VASP calculations at the HSEsol level gave the net spin moment per atom and band gap of the 8 crystals that contain barium listed here. Crystal structures come from a prior relaxation with r2SCAN. Mean atomic masses are taken from the formula and were not calculated.

| crystal | net moment per atom (μB) | mean atomic mass (u) | band gap (eV) |
|---|---|---|---|
| BaTiFe2O6 (R3) | 0.0 | 39.29 | 3.061 |
| BaSc2FeO6 (R-3) | 0.2 | 37.91 | 2.825 |
| BaFe2P2O8 (P-1) | 0.6 | 33.77 | 2.727 |
| Ba2NbFeO6 (Fm-3m) | 0.5 | 51.94 | 2.597 |
| Ba2MnWO6 (Fm-3m) | 0.5 | 60.94 | 2.341 |
| Ba2MnTeO6 (Fm-3m) | 0.5 | 55.32 | 1.780 |
| BaMnSbF (P4/nmm) | 0.0 | 83.26 | 1.611 |
| Ba2MnMoO6 (Fm-3m) | 0.5 | 52.15 | 1.560 |

As a rule, a higher mean atomic mass goes with a smaller band gap in this table. BaTiFe2O6 runs against this: its mean atomic mass is higher than that of BaFe2P2O8 (39.29 u against 33.77 u), but its band gap is larger (3.061 eV against 2.727 eV). Mean band gap: 1.823 eV for the 4 crystals that contain manganese, 2.803 eV for the rest. The band gap is largest for BaTiFe2O6 (3.061 eV) and smallest for Ba2MnMoO6 (1.560 eV).